# Effective electron mass and mean nearest-neighbour distance across crystals of three elements

For 10 crystals of three elements, the effective electron mass and mean nearest-neighbour distance were computed at the r2SCAN level with VASP. The table gives the results. Unlike the other columns, the mean atomic mass comes from the formula and not from the calculations.

\begin{tabular}{lrrr}
\hline
crystal & electron mass (mₑ) & mean nearest-neighbour distance (Å) & mean atomic mass (u) \\
\hline
Al5BAs6 (P3m1) & 0.118 & 2.36 & 50 \\
HfSnO4 (I4\_1/a) & 0.413 & 2.01 & 60 \\
Zn3Te2Se (P3m1) & 0.130 & 2.55 & 88 \\
ZnSiCl6 (P3) & 1.428 & 2.20 & 38 \\
NbRuAs (half-Heusler) & 0.298 & 2.57 & 90 \\
BeSO4 (F-43m) & 0.690 & 1.48 & 18 \\
CaZn3O4 (Cm) & 0.252 & 2.00 & 38 \\
Sc2AlN3 (Immm) & 0.344 & 2.13 & 26 \\
Y3AlO6 (Cmc2\_1) & 0.610 & 1.99 & 39 \\
ZrSnO4 (Pnc2) & 0.580 & 2.03 & 46 \\
\hline
\end{tabular}

No crystal in the table exceeds the mean nearest-neighbour distance of NbRuAs, and none falls below that of BeSO4. Crystals with a higher mean atomic mass mostly have a larger mean nearest-neighbour distance as well. Compare HfSnO4 and ZnSiCl6: the mean atomic mass is 60 u for HfSnO4 and 38 u for ZnSiCl6, while the mean nearest-neighbour distance is 2.01 Å and 2.20 Å. Against the tendency, the mean nearest-neighbour distance of HfSnO4 is smaller. A further exception is Y3AlO6: its mean atomic mass of 39 u is higher than the 26 u of Sc2AlN3, yet its mean nearest-neighbour distance (1.99 Å) is smaller than that of Sc2AlN3 (2.13 Å).